### Calculated maximum gap near the Fermi level and maximum atomic spin moment of point defects in crystals that contain selenium

Calculations with PBE in VASP provided the maximum gap near the Fermi level and maximum atomic spin moment of 10 point defects in crystals that contain selenium, which are summarized in the table below.

| crystal | crystal structure | defect | max. gap near the Fermi level (eV) | max. spin moment of an atom (μB) |
|---|---|---|---|---|
| Al2TeSe | – | Bi-doped, sheet, cell of 48 atoms | 1.26 | 0.21 |
| GaInSeS | – | Zn-doped, sheet, cell of 36 atoms | 0.88 | 0.16 |
| MnSe | R-3m | Mn-on-Se antisite, cell of 28 atoms | 0.20 | 4.15 |
| GeSnSe4 | I-4 | In-doped, +1.5% biaxial strain in the (001) plane, cell of 30 atoms | 1.37 | 0.08 |
| MoSe2 | – | Mo-on-Se antisite, sheet, cell of 36 atoms | 0.51 | 1.60 |
| MnZn5Se6 | Pmm2 | Te-doped, cell of 24 atoms | 0.30 | 4.23 |
| MgSeO4 | Cmcm | Nb-doped, cell of 36 atoms | 2.86 | 0.25 |
| Pt4Se7S | – | V-doped, sheet, cell of 24 atoms | 0.56 | 1.09 |
| Li2Se | Immm | F interstitial, +0.5% biaxial strain in the (110) plane, cell of 25 atoms | 2.36 | 0.39 |
| MgZnSe2 | P-4m2 | Fe-doped, cell of 32 atoms | 0.85 | 3.28 |

Among these crystals, Te-doped MnZn5Se6 has the largest maximum atomic spin moment (4.23 μB), while In-doped GeSnSe4 has the smallest (0.08 μB). The maximum atomic spin moment and the maximum gap near the Fermi level tend to move in opposite directions: a larger maximum atomic spin moment usually comes with a smaller maximum gap near the Fermi level.

Not every pair follows the rule. For the F interstitial in Li2Se the maximum atomic spin moment is 0.39 μB and for Zn-doped GaInSeS it is 0.16 μB, yet the maximum gap near the Fermi level of the F interstitial in Li2Se (2.36 eV) is larger than that of Zn-doped GaInSeS (0.88 eV). The same kind of deviation is seen between Nb-doped MgSeO4 and In-doped GeSnSe4. The maximum atomic spin moment of Nb-doped MgSeO4 is larger than that of In-doped GeSnSe4 (0.25 μB and 0.08 μB), and yet the maximum gap near the Fermi level of Nb-doped MgSeO4 is larger, at 2.86 eV against 1.37 eV.